The values of net spin moment per atom and band gap below were calculated, not measured. They cover 9 crystals that contain fluorine and were obtained with HSE06 in VASP 6.6.1. These calculations start from structures already relaxed with PBEsol. Unlike the other columns, the mean atomic mass follows from the formula and was not calculated.

```
crystal	net moment per atom (μB)	mean atomic mass (u)	band gap (eV)
InCoF4 (P-43m)	0.339	41.6	0.0
TiF2 (fluorite)	0.667	28.6	2.8
CoF3 (ReO3 type)	1.000	29.0	0.0
Rb2MnF4 (I4/mmm)	0.000	43.1	5.0
RbMnF3 (cubic perovskite)	0.000	39.5	5.5
NiHgF3 (cubic perovskite)	0.538	63.3	0.0
KNiF3 (I4/mcm)	0.400	31.0	5.2
MnCrN2F2 (Cmmm)	0.833	28.8	0.0
CsMnF3 (cubic perovskite)	0.000	49.0	6.2
```

Sorting by the net spin moment per atom roughly sorts the crystals by the band gap in reverse. One exception involves TiF2 and InCoF4. Of the two, TiF2 has the larger net spin moment per atom, 0.667 μB to 0.339 μB. Its band gap, at 2.8 eV, is larger than the 0.0 eV of InCoF4. For the 4 crystals that contain manganese, the mean net spin moment per atom is 0.208 μB. For the rest it is 0.589 μB.